Electron affinity, band gap and mean nearest-neighbour distance of films with (10-10) faces

The table lists electron affinity, band gap and mean nearest-neighbour distance for 6 films with (10-10) faces, calculated with PW91 in SIESTA 5.4.2.

| crystal | crystal structure | film | electron affinity (eV) | band gap (eV) | mean nearest-neighbour distance (Å) |
|---|---|---|---|---|---|
| ZnO(10-10) | wurtzite | 5.7 Å | 4.5 | 1.54 | 1.91 |
| ZnS(10-10) | – | 10 Å, S at the surface | 3.6 | 2.49 | 2.30 |
| Zn3TeS2(10-10) | – | 10 Å, Te at the surface | 3.3 | 0.89 | 2.38 |
| KAgBr2(10-10) | P-3m1 | 11.0 Å | 3.2 | 2.34 | 2.98 |
| Rb2SnF6(10-10) | P-3m1 | 10.7 Å | 2.4 | 4.87 | 2.23 |
| BaNaP(10-10) | P-62m | 13.6 Å | 0.9 | 0.84 | 3.06 |

- A larger electron affinity tends to go with a smaller mean nearest-neighbour distance, with some exceptions.
- Compared with Rb2SnF6(10-10), Zn3TeS2(10-10) has the larger electron affinity (3.3 eV against 2.4 eV), yet its mean nearest-neighbour distance of 2.38 Å is larger than the 2.23 Å of Rb2SnF6(10-10).
- Of all entries, ZnO(10-10) has the largest electron affinity and BaNaP(10-10) the smallest electron affinity, at 4.5 eV and 0.9 eV.